# Computed distance to the site's neighbours and change in volume per atom of point defects in crystals that contain aluminium

The table contains 12 point defects in crystals that contain aluminium together with their distance to the site's neighbours and change in volume per atom, which were calculated with PET-MAD-S 1.6 in UPET.

```
crystal      crystal structure                      defect  mean distance to neighbours (Å)  change in volume (%)
AlInB2P4                   R3m  Si-doped, cell of 32 atoms                            2.296                   2.9
AlGa3SbAsP2               Aem2  Si-doped, cell of 32 atoms                            2.353                  -0.5
AlNi                 CsCl type  Ge-doped, cell of 32 atoms                            2.474                   0.3
AlBSb2                   P-4m2                      25% Zn                            2.563                   5.3
Al2In4Sb3P3               P3m1  Si-doped, cell of 36 atoms                            2.604                  -0.4
AlGa2InSe6                  R3  Zn-doped, cell of 30 atoms                            2.616                  -0.2
Al3Ir                 P6_3/mmc                      25% Co                            2.618                  -2.2
AlRu                 CsCl type                    12.5% Nb                            2.625                   2.7
Al6Cu2Ru                  Cmmm                    4.17% Pb                            2.638                   1.9
Cr2Al                   I4/mmm                      20% Si                            2.680                  -2.3
Ti2AlN                P6_3/mmc  Pb-doped, cell of 32 atoms                            2.683                   3.0
ZrAl3                   I4/mmm                       25% Y                            2.958                   2.7
```

Within this set of crystals, change in volume per atom and distance to the site's neighbours showed no clear connection. The largest change in volume per atom in the table was found for AlBSb2 with 25% Zn, at 5.3 %, while the smallest change in volume per atom was that of Cr2Al with 20% Si, at -2.3 %.